For 10 crystals of three elements I calculated the minimum direct gap and effective electron mass with PBE, using CP2K, and collected the results below. Structures: relaxed earlier with r2SCAN, then used as they were. No calculation is behind the mean atomic mass. It is read off the formula.

| crystal | minimum direct gap (eV) | mean atomic mass (u) | electron mass (mₑ) |
|---|---|---|---|
| MoTeO6 (P4/mbm) | 0.411 | 39.94 | 0.18 |
| Cs2SnCl6 (Fm-3m) | 2.655 | 66.36 | 0.60 |
| TlSbO3 (R-3) | 2.492 | 74.83 | 0.72 |
| Si3Sn9O16 (C222) | 1.256 | 50.31 | 0.46 |
| LiTaN2 (R-3m) | 2.049 | 53.98 | 0.70 |
| Si2GeO6 (C2/c) | 3.749 | 24.98 | 0.52 |
| MgZnO2 (Cm) | 1.785 | 30.42 | 0.26 |
| NaSbO3 (R-3) | 3.070 | 38.55 | 0.40 |
| Cs2PtC2 (P-3m1) | 1.246 | 96.98 | 0.32 |
| ZrSiO4 (I4_1/amd) | 4.875 | 30.55 | 3.10 |

As a rule, though with exceptions, the minimum direct gap is larger where the effective electron mass is larger. TlSbO3 and Si2GeO6 go against this. TlSbO3 has the larger effective electron mass of the two (0.72 mₑ against 0.52 mₑ), yet its minimum direct gap is smaller: 2.492 eV against 3.749 eV. ZrSiO4 has the largest effective electron mass in the table at 3.10 mₑ, and MoTeO6 the smallest at 0.18 mₑ.